The data set covers 7 crystals that contain sulfur. For each of them the formation energy and band gap were calculated in Quantum ESPRESSO with rev-vdW-DF2, and the results are listed in the table.

```
crystal            formation energy (eV/atom)  band gap (eV)
Ga2In2SeS3 (Cm)                        -0.613           0.73
WTeS (P-6m2)                           -0.404           0.00
W3Se5S (Cm)                            -0.620           0.94
NbMoS4 (Cm)                            -1.119           0.00
Sc2Ge2SeS4 (P3m1)                      -1.214           0.90
Ti2Re2Se7S (P3m1)                      -0.626           0.00
Ge2Sn2AsS2Cl (Pm)                      -0.389           0.35
```

Splitting the table into the 4 crystals that contain selenium and all others gives mean band gaps of 0.64 eV and 0.12 eV, respectively. No clear trend connects the band gap with the formation energy here.